## Crystals that contain aluminium compared by band gap, minimum optical phonon frequency and density

The 8 crystals that contain aluminium in the table below are compared by their band gap, minimum optical phonon frequency and density. Every entry is a calculated value, obtained with rVV10 as implemented in the unnamed code.

```
crystal    structure  band gap (eV)  min. optical phonon at Γ (cm⁻¹)  density (g/cm³)
RbKAl2H8        Cmmm          2.496                           -87.24            2.128
Mg2Al2Se5      P-3m1          0.929                            36.07            3.827
MgAl2Se4        R-3m          0.855                            40.18            3.772
AlSnTe3        P-31m          0.152                            20.68            5.273
AlGaSbP         P3m1          0.000                            54.07            4.026
Al2CoAg       P4/mmm          0.000                            82.56            6.425
AlNiCu2        F-43m          0.000                           168.27            7.234
Al3GaSbN3       P3m1          0.000                            39.58            4.352
```

As a rule, though not without exceptions, the density falls as the band gap rises. One departure from the rule concerns AlSnTe3 and AlGaSbP. Although AlSnTe3 has the larger band gap (0.152 eV, compared with 0.000 eV), its density of 5.273 g/cm³ is higher than the 4.026 g/cm³ of AlGaSbP.

Where the table lists a negative phonon frequency, the value is in fact imaginary. The structure in this form is therefore not stable.